Crystals of space group P4/mmm: calculated Fermi velocity and density of states near the Fermi level

The Fermi velocity and density of states near the Fermi level given below for 6 crystals of space group P4/mmm were obtained from WC calculations performed with SIESTA. The structures employed here were taken from earlier relaxations performed with PBE. Unlike the other columns, the mean atomic mass is obtained from the formula alone and not from the calculations.

| crystal | mean atomic mass (u) | mean Fermi velocity (×10⁵ m/s) | DOS within 0.2 eV of the Fermi level (states/eV per atom) |
|---|---|---|---|
| Ru2SiGe | 75.7 | 8.04 | 0.2 |
| TiTaCo2 | 86.7 | 2.73 | 0.9 |
| Mn2ZnAu | 93.1 | 4.71 | 0.6 |
| TaCo2Cu | 90.6 | 1.75 | 0.7 |
| TiNbCN | 41.7 | 7.12 | 0.4 |
| ScTaCo2 | 85.9 | 2.45 | 1.0 |

The values of density of states near the Fermi level span the interval between 0.2 states/eV per atom, for Ru2SiGe, and 1.0 states/eV per atom, for ScTaCo2. The density of states near the Fermi level and the Fermi velocity are inversely correlated in this set: a higher density of states near the Fermi level is mostly accompanied by a lower Fermi velocity. TiTaCo2 and TaCo2Cu depart from this trend: TiTaCo2 has the higher density of states near the Fermi level (0.9 states/eV per atom against 0.7 states/eV per atom), yet its Fermi velocity is higher (2.73 ×10⁵ m/s against 1.75 ×10⁵ m/s). Taking the 3 entries that contain tantalum separately, we obtain a mean density of states near the Fermi level of 0.9 states/eV per atom, against 0.4 states/eV per atom for the rest of the table.